### A table of minimum direct gap and ionisation energy for films with (11-20) faces that contain antimony

Using LDA in SIESTA 5.4.2, we calculated the minimum direct gap and ionisation energy of 13 films with (11-20) faces that contain antimony, and the results are listed below. Structure relaxation was done separately, with PBE, ahead of the calculations reported here.

```
crystal            crystal structure   film  minimum direct gap (eV)  ionisation energy (eV)
AlGaSbP(11-20)                   R3m  6.2 Å                      0.2                   5.106
SrTiNi2Sb2(11-20)                R3m  4.3 Å                      0.4                   3.533
Ga2SbAs(11-20)                   R3m  8.5 Å                      0.8                   4.861
InAlSb2(11-20)                   R3m  9.1 Å                      1.0                   4.837
Al2GaSb3(11-20)                 P3m1  8.8 Å                      1.2                   4.833
Al3SbAs2(11-20)                 P3m1  8.3 Å                      1.2                   5.161
Al2InSb2As(11-20)               P3m1  8.7 Å                      1.2                   4.953
Ga3InSb4(11-20)                  R3m  4.5 Å                      1.3                   4.950
InSb(11-20)                 wurtzite  4.7 Å                      1.4                   5.119
Al3GaSb4(11-20)                  R3m  4.4 Å                      1.5                   5.116
Al4GaSb5(11-20)                  R3m  4.4 Å                      1.5                   5.128
GaInSbAs(11-20)                  R3m  4.4 Å                      1.5                   5.160
Ga3SbAsP(11-20)                 P3m1  4.1 Å                      1.7                   5.289
```

At the top end of the minimum direct gap range sits Ga3SbAsP(11-20) with 1.7 eV, and at the bottom end sits AlGaSbP(11-20) with 0.2 eV. In most cases, the crystals with a larger minimum direct gap also show a higher ionisation energy. Exceptions exist. Take Al2GaSb3(11-20): its minimum direct gap, 1.2 eV, is larger than that of AlGaSbP(11-20), 0.2 eV. Yet its ionisation energy, 4.833 eV, is lower than that of AlGaSbP(11-20), 5.106 eV. Likewise, the minimum direct gap of Al3GaSb4(11-20) (1.5 eV) is larger than that of Al3SbAs2(11-20) (1.2 eV), yet the ionisation energy of Al3GaSb4(11-20) is lower, at 5.116 eV against 5.161 eV.